### How phosphorus vacancies in crystals that contain phosphorus compare in maximum shift of a host atom, defect formation energy and outward shift of the neighbours

What follows are the calculated maximum shift of a host atom, defect formation energy and outward shift of the neighbours of 8 phosphorus vacancies in crystals that contain phosphorus. The method was PET-MAD-S 1.6, and the program was UPET 0.3.1.

```
crystal,crystal structure,defect,max. shift of a host atom (Å),defect formation energy (eV),mean outward shift of neighbours (Å)
SrIrP,P2_13,"P vacancy, cell of 23 atoms",0.6,4.530,-0.551
Na2Re2AsP,P4mm,"P vacancy, +3% biaxial strain in the (001) plane, cell of 23 atoms",0.5,3.337,-0.334
AlGaPN,Pmm2,"P vacancy, −0.5% biaxial strain in the (001) plane, cell of 31 atoms",0.4,1.762,-0.236
WP2,Cmc2_1,"P vacancy (4-fold site), cell of 35 atoms",0.2,2.182,-0.209
Al2In2PN3,Cm,"P vacancy, cell of 31 atoms",0.5,2.403,-0.118
Ga5AsP4,Cm,"P vacancy (site 4 of 4), cell of 29 atoms",0.5,3.642,-0.116
CaCuP,P6_3/mmc,"P vacancy, cell of 23 atoms",0.0,4.080,0.026
Ca2Cu6P5,I4/mmm,"P vacancy (site 3 of 3), cell of 25 atoms",0.2,1.518,0.035
```

The maximum shift of a host atom is largest for the P vacancy in SrIrP (0.6 Å) and smallest for the P vacancy in CaCuP (0.0 Å). As a rule, the maximum shift of a host atom is smaller where the outward shift of the neighbours is larger. The P vacancy in Al2In2PN3 and the P vacancy in AlGaPN break the pattern. The outward shift of the neighbours of the P vacancy in Al2In2PN3, -0.118 Å, is larger than the -0.236 Å of the P vacancy in AlGaPN. Even so, its maximum shift of a host atom is larger: 0.5 Å against 0.4 Å. These are neutral defects. The energies take the pure elements as the source and sink of atoms.